# Calculated maximum atomic spin moment and degree of spin polarisation near the Fermi level of crystals that contain vanadium

Using PBE as implemented in SIESTA 5.4.2, we computed the maximum atomic spin moment and degree of spin polarisation near the Fermi level of 11 crystals that contain vanadium. The table below summarizes these values. The crystal structures used here had been relaxed beforehand with a different method, PBEsol. Unlike the other columns, the mean atomic mass comes from the formula rather than from the calculations.

| crystal | mean atomic mass (u) | max. spin moment of an atom (μB) | degree of spin polarisation (%) |
|---|---|---|---|
| VMnAg5 (Cm) | 92.2 | 4.12 | 48.65 |
| La2VAlO6 (P4/mmm) | 45.2 | 1.53 | 83.08 |
| VPt3 (Cu3Au type) | 159.0 | 1.44 | 71.38 |
| VNF (Cmmm) | 28.0 | 1.42 | 98.85 |
| VGeSnC (P3m1) | 63.6 | 1.31 | 1.15 |
| ScV2AgO6 (I-42m) | 35.1 | 1.00 | 95.19 |
| KVCuN2 (P-4m2) | 36.3 | 0.91 | 60.31 |
| CaVPbO4 (I4mm) | 51.7 | 0.85 | 83.32 |
| BaCaVO4 (I4mm) | 41.8 | 0.78 | 85.14 |
| La2VCuO6 (P4/mmm) | 48.8 | 0.71 | 54.79 |
| VWN2 (P3m1) | 65.7 | 0.61 | 49.20 |

Of all the entries, VNF reaches the highest degree of spin polarisation near the Fermi level, 98.85 %, whereas VGeSnC shows the lowest, 1.15 %. The degree of spin polarisation near the Fermi level and the mean atomic mass largely run against each other, so a higher degree of spin polarisation near the Fermi level mostly comes with a lower mean atomic mass. Compare VPt3 with VGeSnC. The degree of spin polarisation near the Fermi level is higher for VPt3 (71.38 % against 1.15 %), but the mean atomic mass of VPt3 is higher (159.0 u against 63.6 u). Of the entries, 5 crystals contain oxygen, and their mean degree of spin polarisation near the Fermi level is 80.30 %, whereas the remaining crystals average 54.92 %.